### Crystals of space group Fm-3m that contain bromine: density and mean nearest-neighbour distance

PET-MAD-S 1.6+D3(BJ) calculations in UPET give the density and mean nearest-neighbour distance of the 7 crystals of space group Fm-3m that contain bromine listed here.

| crystal | density (g/cm³) | mean nearest-neighbour distance (Å) |
|---|---|---|
| Na2TeBr6 | 3.8 | 2.915 |
| Rb2TeBr6 | 4.2 | 2.947 |
| Cs2TeBr6 | 4.5 | 2.967 |
| Cs2SnBr6 | 4.6 | 2.888 |
| Cs2AgSbBr6 | 4.7 | 3.012 |
| Cs2PdBr6 | 4.8 | 2.772 |
| Cs2InAgBr6 | 4.9 | 2.939 |

The mean nearest-neighbour distance is largest for Cs2AgSbBr6 and smallest for Cs2PdBr6, at 3.012 Å and 2.772 Å. Here the mean nearest-neighbour distance says little about the density.